# Table of elastic constant C33, Poisson's ratio and Young's modulus for crystals that contain indium

The elastic constant C33, Poisson's ratio and Young's modulus shown here for 18 crystals that contain indium are calculated values. UPET 0.3.1 was used, with PET-OMAD-S as the method.

| crystal | structure | C33 (GPa) | Poisson's ratio | Young's modulus (GPa) |
|---|---|---|---|---|
| InAuO2 | P6_3/mmc | 325.8 | 0.3661 | 106.24 |
| InAlN2 | P4/nmm | 313.5 | 0.2331 | 309.45 |
| Al3GaIn4N8 | P3m1 | 309.8 | 0.3066 | 182.41 |
| Y2InN3 | I4/mmm | 293.6 | 0.2312 | 255.30 |
| ScInN2 | P4/nmm | 289.7 | 0.2451 | 280.04 |
| InBAsN | R3m | 273.8 | 0.2764 | 156.00 |
| In2Pt8Sb | P4/mmm | 241.7 | 0.3662 | 156.05 |
| TaInC2 | P6_3mc | 177.1 | 0.3642 | 120.49 |
| Al3InAs4 | R3m | 123.2 | 0.2857 | 81.52 |
| Al3InAs2N2 | P-4m2 | 119.7 | 0.3390 | 104.68 |
| GaInAs2 | R3m | 113.9 | 0.2841 | 74.29 |
| InCdAsS | R3m | 94.8 | 0.3323 | 56.10 |
| InTlS2 | I4/mcm | 94.8 | 0.3055 | 36.03 |
| In4SbAs3 | P3m1 | 92.9 | 0.3082 | 56.78 |
| InB3Sb4 | R3m | 84.0 | 0.3621 | 53.54 |
| Zn2InAgSe4 | I-42m | 76.5 | 0.3354 | 56.87 |
| KIn6Ag4 | P-6m2 | 71.6 | 0.3321 | 52.21 |
| ZnGaInSe4 | I-4 | 53.0 | 0.2572 | 54.41 |

The Young's modulus of InAlN2, 309.45 GPa, is the highest value in the table. At the other end, 36.03 GPa is obtained for InTlS2. A tendency can be seen for the elastic constant C33 to be higher in crystals whose Young's modulus is higher. This does not hold for every pair. ScInN2 has a higher Young's modulus than InAuO2 (280.04 GPa against 106.24 GPa), but a lower elastic constant C33 (289.7 GPa against 325.8 GPa). InAuO2 and Al3InAs2N2 have nearly the same Young's modulus (106.24 GPa and 104.68 GPa) but clearly different elastic constant C33 values (325.8 GPa and 119.7 GPa).